The table below lists the surface energy and mean nearest-neighbour distance of 14 films with (100) faces, calculated at the MACE-MPA-0 level with MACE.

| crystal | crystal structure | film | surface energy (J/m²) | mean nearest-neighbour distance (Å) |
|---|---|---|---|---|
| Sc2InN3(100) | C2/m | 20.4 Å | 1.0 | 2.24 |
| ZnAl2Ni(100) | P2_1/m | 18.6 Å | 1.1 | 2.46 |
| CeO2(100) | I4_1/amd | 4.2 Å | 0.6 | 2.15 |
| Ir6Ru(100) | C2/m | 4.2 Å | 3.0 | 2.58 |
| TiNbSi2Ge2(100) | C2 | 8.5 Å | 1.7 | 2.60 |
| Fe2As(100) | P4/nmm | 5.4 Å | 1.4 | 2.45 |
| Pb6SeS5(100) | C2/m | 12.8 Å | 0.2 | 2.79 |
| TaWN2(100) | Imm2 | 5.8 Å | 2.2 | 2.06 |
| YAl3N4(100) | C2/m | 19.8 Å | 1.7 | 2.00 |
| Mg2Hg(100) | Pnma | 9.2 Å | 0.6 | 2.94 |
| HfCo2Si2(100) | I4/mmm | 5.5 Å | 2.4 | 2.34 |
| PtIr(100) | C2/m | 9.0 Å | 2.0 | 2.67 |
| GaAlN2(100) | Pmn2_1 | 6.3 Å | 1.8 | 1.86 |
| CoNiSi4(100) | Pmmn | 7.5 Å | 1.4 | 2.30 |

In this table there is no clear relationship between mean nearest-neighbour distance and surface energy. For mean nearest-neighbour distance, the extremes are Mg2Hg(100) at 2.94 Å and GaAlN2(100) at 1.86 Å, the former being the largest and the latter the smallest in the table.